The table lists the electron affinity and ionisation energy of 7 films that contain antimony. We calculate all values with PBE in SIESTA 5.4.2. The crystal structures come from an earlier relaxation with r2SCAN.

| crystal | crystal structure | film | electron affinity (eV) | ionisation energy (eV) |
|---|---|---|---|---|
| ZrCoSb(110) | half-Heusler | 8.6 Å | 3.62 | 3.7 |
| GaSb(110) | zinc blende | 11.0 Å | 3.83 | 4.4 |
| AlIn2SbAs2(010) | Imm2 | 6.4 Å | 4.49 | 4.5 |
| Al4GaSb4As(010) | Cm | 8.7 Å | 3.86 | 4.7 |
| AlGa2Sb2As(11-20) | P3m1 | 6.4 Å | 4.53 | 4.8 |
| CuSbS2(100) | Pnma | 12.0 Å | 4.81 | 5.1 |
| MgSb2O6(100) | P4_2/mnm | 9.5 Å | 6.30 | 8.0 |

MgSb2O6(100) has the largest electron affinity in the table (6.30 eV), and ZrCoSb(110) has the smallest electron affinity (3.62 eV). Crystals with a higher ionisation energy tend to have a larger electron affinity as well. Compared with AlIn2SbAs2(010), Al4GaSb4As(010) goes against the trend. It has a higher ionisation energy, 4.7 eV instead of 4.5 eV, and still its electron affinity of 3.86 eV is smaller than the 4.49 eV of AlIn2SbAs2(010).